Calculated density and volume per atom of crystals that contain oxygen

Calculations with PBE, carried out in VASP 6.6.1, yielded the density and volume per atom of the 10 crystals that contain oxygen shown in the table. The mean atomic mass is not a result of the calculations but follows from the chemical formula.

| crystal | structure | density (g/cm³) | volume per atom (Å³) | mean atomic mass (u) |
|---|---|---|---|---|
| Ga2GeO5 | Cmcm | 5.424 | 11.18 | 36.5 |
| In3SbO4 | P-43m | 3.366 | 32.70 | 66.3 |
| BiVO4 | I4_1/amd | 6.090 | 14.72 | 54.0 |
| Ni3O | ReO3 type | 6.064 | 13.15 | 48.0 |
| Cd3O | R-3m | 7.455 | 19.67 | 88.3 |
| Be2CdO3 | P2/m | 3.052 | 16.18 | 29.7 |
| SmO3 | P6/mmm | 7.333 | 11.23 | 49.6 |
| ZrPbO4 | P6/mmm | 8.283 | 12.11 | 60.4 |
| Te3O | ReO3 type | 5.865 | 28.23 | 99.7 |
| TaNbO | I-4m2 | 9.018 | 17.79 | 96.6 |

In most cases, the volume per atom is larger where the mean atomic mass is higher. The tendency is not followed by SmO3 and Be2CdO3. Although the mean atomic mass of SmO3 is higher (49.6 u against 29.7 u), its volume per atom is smaller than that of Be2CdO3 (11.23 Å³ against 16.18 Å³).

Likewise, TaNbO is found to have a higher mean atomic mass than In3SbO4, 96.6 u as opposed to 66.3 u, while its volume per atom is nevertheless smaller, with 17.79 Å³ for TaNbO and 32.70 Å³ for In3SbO4. The largest volume per atom in the table is found for In3SbO4 (32.70 Å³), the smallest for Ga2GeO5 (11.18 Å³).